Below are 10 crystals of space group Cmmm with their volume per atom, density of states near the Fermi level and density. All values come from PBEsol calculations run in VASP. These calculations say nothing about whether each crystal can be made. Some of them have never been more than hypothetical.

| crystal | volume per atom (Å³) | DOS within 0.2 eV of the Fermi level (states/eV per atom) | density (g/cm³) |
|---|---|---|---|
| Fe2Ni2Pt3Rh | 12.998 | 0.8 | 14.648 |
| RuWMoB2 | 10.921 | 0.7 | 12.240 |
| Al4NiAgIr2 | 13.561 | 0.3 | 10.085 |
| NbMo3N4 | 10.005 | 0.6 | 9.062 |
| HfV3N4 | 9.252 | 0.7 | 8.691 |
| LaGdRu4Si4 | 16.873 | 0.5 | 7.999 |
| TiAl2W | 15.257 | 0.5 | 7.773 |
| ZrMnGa2 | 15.777 | 0.6 | 7.515 |
| Ti2SnO | 15.328 | 0.4 | 6.241 |
| Al4Sb3As | 20.613 | 0.5 | 5.519 |

There is a general tendency for the volume per atom to be smaller in crystals where the density is higher. The tendency does not hold for Fe2Ni2Pt3Rh and HfV3N4. With a density of 14.648 g/cm³ against 8.691 g/cm³, Fe2Ni2Pt3Rh still has a volume per atom of 12.998 Å³, which is larger than the 9.252 Å³ of HfV3N4. Although the atoms of Fe2Ni2Pt3Rh take up more room than those of HfV3N4, they are heavier on average: 114.65 u against 48.42 u. Density is mean atomic mass over volume per atom, so the heavier atoms make Fe2Ni2Pt3Rh the denser crystal. The volume per atom is largest for Al4Sb3As and smallest for HfV3N4, with values of 20.613 Å³ and 9.252 Å³. Among the 3 crystals that contain aluminium, the volume per atom averages 16.477 Å³. The other crystals average 13.022 Å³.